The table below lists surface energy and work function for 12 films that contain molybdenum. All values were calculated with PBEsol in the unnamed code.

\begin{tabular}{lrrrr}
\hline
crystal & crystal structure & film & surface energy (J/m²) & work function (eV) \\
\hline
Ba2MoO4(001) & I4/mmm & 13.5 Å & 0.5 & 1.036 \\
Ti3MoSi2C6(100) & C2 & 9.7 Å & 1.6 & 3.963 \\
W2MoSi6(001) & C222 & 19.8 Å & 2.3 & 4.343 \\
MoN(11-20) & WC type & 10.0 Å & 2.2 & 4.363 \\
MoSi2(11-20) & P6\_222 & 8.4 Å & 2.4 & 4.409 \\
WMo3C4(100) & Imm2 & 7.2 Å & 3.8 & 4.428 \\
Ti3Al2Mo(11-20) & P-3m1 & 8.9 Å & 2.3 & 4.597 \\
W6Mo(110) & C2/m & 13.0 Å & 3.8 & 4.630 \\
Ta4WMo5(110) & P4/mmm & 6.8 Å & 3.2 & 4.736 \\
W4Mo3(110) & I4/mmm & 11.1 Å & 3.4 & 4.746 \\
W3Mo2(110) & I4/mmm & 8.9 Å & 3.4 & 4.837 \\
CoMo(101) & P4/mmm & 12.8 Å & 2.9 & 5.111 \\
\hline
\end{tabular}

6 crystals in the table contain tungsten. Their mean surface energy is 3.3 J/m², against 2.0 J/m² for the others. Crystals with a higher surface energy mostly have a larger work function as well. It is a tendency, not a strict rule. WMo3C4(100) and CoMo(101) go against this. WMo3C4(100) has the higher surface energy, 3.8 J/m² against 2.9 J/m². Yet its work function is smaller, 4.428 eV against 5.111 eV.